Table of formation energy and mean nearest-neighbour distance for crystals that contain indium

For 10 crystals that contain indium, the formation energy and mean nearest-neighbour distance were calculated in SIESTA 5.4.2 with vdW-DF-C09, and the table collects the results. The mean atomic mass was derived from the formula rather than computed.

| crystal | structure | mean atomic mass (u) | formation energy (eV/atom) | mean nearest-neighbour distance (Å) |
|---|---|---|---|---|
| InF3 | R-3c | 42.95 | -2.5343 | 2.108 |
| NbInP2I2 | P2/m | 87.25 | -0.2520 | 2.623 |
| AlInSbAs | R3m | 84.62 | -0.1493 | 2.628 |
| In2Cu3Ge | Amm2 | 82.15 | 0.1855 | 2.636 |
| GaIn4Sb2As3 | R3m | 99.73 | -0.1107 | 2.667 |
| Ga2In4Sb5P | P3m1 | 103.21 | -0.0532 | 2.686 |
| Nb6InCd | Pm-3 | 98.08 | 0.1076 | 2.699 |
| Nb3In | Pm-3n | 98.38 | 0.0266 | 2.715 |
| In2Se3 | R-3m | 93.31 | -0.5313 | 2.733 |
| InSb3Te5Se | Pm | 119.71 | -0.2000 | 2.990 |

On the whole, the mean nearest-neighbour distance rose with the mean atomic mass, though not in every case. This did not hold for GaIn4Sb2As3 and In2Se3. GaIn4Sb2As3 had a higher mean atomic mass (99.73 u, against 93.31 u for In2Se3), and yet its mean nearest-neighbour distance was smaller: 2.667 Å against 2.733 Å. At the top of the range in mean nearest-neighbour distance stood InSb3Te5Se with 2.990 Å, and at the bottom InF3 with 2.108 Å.